### Density and minimum optical phonon frequency, crystals that contain antimony

This table gives 12 crystals that contain antimony with their density and minimum optical phonon frequency, calculated in UPET with PET-OMat-S.

| crystal | structure | density (g/cm³) | min. optical phonon at Γ (cm⁻¹) |
|---|---|---|---|
| Rb3SbSe4 | I-42m | 2.96 | 16.9 |
| Al2InSbAs2 | P3m1 | 4.41 | 41.5 |
| AlGa2Sb2As | P3m1 | 4.83 | 40.6 |
| AlGaIn2Sb4 | R3m | 5.07 | 28.0 |
| GaGeSbSe4 | I-4m2 | 5.45 | -129.3 |
| MgCuSb | half-Heusler | 5.75 | 156.2 |
| BaSrCd4Sb4 | P2/m | 5.92 | 41.0 |
| SrTiNi2Sb2 | R3m | 6.36 | 74.2 |
| CeMgBiSb | P4/nmm | 7.26 | 51.2 |
| CoCuSb4 | Fdd2 | 7.63 | 56.6 |
| Bi2SbCl | R-3m | 8.09 | 58.2 |
| In2Ni3Sb2 | C2/m | 8.45 | 85.9 |

A higher minimum optical phonon frequency generally goes with a higher density here, though not in every case. Compare MgCuSb and CoCuSb4. MgCuSb has a higher minimum optical phonon frequency (156.2 cm⁻¹ vs 56.6 cm⁻¹), but its density is lower: 5.75 g/cm³ vs 7.63 g/cm³. Density averages 4.77 g/cm³ over the 3 crystals that contain aluminium and 6.43 g/cm³ over the remaining ones. The highest density belongs to In2Ni3Sb2 (8.45 g/cm³), the lowest density to Rb3SbSe4 (2.96 g/cm³).

Imaginary frequencies are written as negative values here. Any such value means the structure is not stable in this form. Some of these crystals exist only on paper, and calculations of this kind do not show which ones can be made.